Calculated mean nearest-neighbour distance and minimum direct gap of films that contain selenium

Calculations with PBEsol in Quantum ESPRESSO gave the mean nearest-neighbour distance and minimum direct gap of 7 films that contain selenium. These values are collected in the table.

| crystal | crystal structure | film | mean nearest-neighbour distance (Å) | minimum direct gap (eV) |
|---|---|---|---|---|
| ZnCd4Se2S3(100) | Imm2 | 4.1 Å | 2.40 | 2.12 |
| ZnHgSe2(11-20) | P3m1 | 6.2 Å | 2.45 | 1.50 |
| ZnCd3Se4(11-20) | P3m1 | 6.3 Å | 2.52 | 1.83 |
| Cd2Pb3Te4Se(11-20) | R-3m | 8.8 Å | 2.85 | 0.66 |
| Pb4TeSe2S(100) | I4/mmm | 15.4 Å | 2.92 | 0.30 |
| Pb2TeSe(110) | Pmc2_1 | 9.5 Å | 2.97 | 0.36 |
| Cs2Se(001) | Pnma | 5.3 Å | 3.39 | 1.38 |

In most pairs of crystals, the one with the larger mean nearest-neighbour distance has the smaller minimum direct gap. Check Cs2Se(001) and Pb4TeSe2S(100) for yourself. Cs2Se(001) has the larger mean nearest-neighbour distance (3.39 Å, against 2.92 Å for Pb4TeSe2S(100)), yet its minimum direct gap (1.38 eV) is larger than that of Pb4TeSe2S(100) (0.30 eV). In minimum direct gap, ZnCd4Se2S3(100) leads the table with 2.12 eV. Pb4TeSe2S(100) comes last with 0.30 eV.